Computed with SevenNet-0+D3(BJ) (SevenNet): volume per atom, Young's modulus and bulk modulus for 9 crystals of space group Cm.

```
crystal       volume per atom (Å³)  Young's modulus (GPa)  bulk modulus (GPa)
AlGa4InAs6                    23.7                     66               62.86
Bi2Sb4Te7Se2                  30.9                     34               43.26
Mg2ZrTi3O10                   12.0                    158              155.47
Ga4SeS3                       22.4                     35               29.07
In3Se2S                       28.5                     35               34.56
In2Cd3GeO8                    13.9                     67              113.89
Y2SiGeO7                      13.8                    127              129.34
AlIn6As6P                     27.0                     51               53.21
TaNbAl2O8                     12.0                    190              181.83
```

Where the Young's modulus is higher, the volume per atom is mostly smaller. AlIn6As6P breaks the pattern relative to Ga4SeS3, with a higher Young's modulus (51 GPa vs 35 GPa) but a larger volume per atom (27.0 Å³ vs 22.4 Å³). With almost equal Young's modulus (66 GPa and 67 GPa), AlGa4InAs6 and In2Cd3GeO8 still differ clearly in volume per atom (23.7 Å³ and 13.9 Å³).

Whether every crystal here can actually be made is not something these calculations tell you. Some are purely hypothetical.